Table of calculated volume per atom, band gap and effective electron mass: crystals that contain germanium

For 10 crystals that contain germanium, the volume per atom, band gap and effective electron mass were calculated with r2SCAN+D3(BJ), using VASP 6.6.1. The results are given in the table below. The mean atomic mass column follows from the chemical formula and does not depend on the calculations.

```
crystal     structure  mean atomic mass (u)  volume per atom (Å³)  band gap (eV)  electron mass (mₑ)
MgGeO3           Pnma                  29.0                 9.083          3.987               0.409
Ge3SnO8          Cmmm                  38.7                 9.989          2.007               0.237
In2Ge2O7        Fd-3m                  44.3                10.467          2.099               0.224
Si3GeO8         I-42m                  23.7                10.664          4.572               0.506
SiGe3S8         I-42m                  41.9                21.757          1.492               0.341
GeSn3S8          P2/m                  57.1                22.166          1.394               0.575
Ge2SnPb3P6       P31m                  89.3                28.202          0.595               0.327
GeSe2            Ibam                  76.9                29.102          1.188               0.481
GeSn2Pb3P6       P31m                  93.1                29.328          0.791               0.334
CsKGe2Br6          Pm                  79.7                34.969          3.403               0.572
```

The mean atomic mass and the volume per atom mostly move in the same direction. A crystal with a higher mean atomic mass usually also has a larger volume per atom. Compare Ge3SnO8 and Si3GeO8: the mean atomic mass is higher for Ge3SnO8 (38.7 u as opposed to 23.7 u), yet the volume per atom of Ge3SnO8 is smaller, at 9.989 Å³ against 10.664 Å³.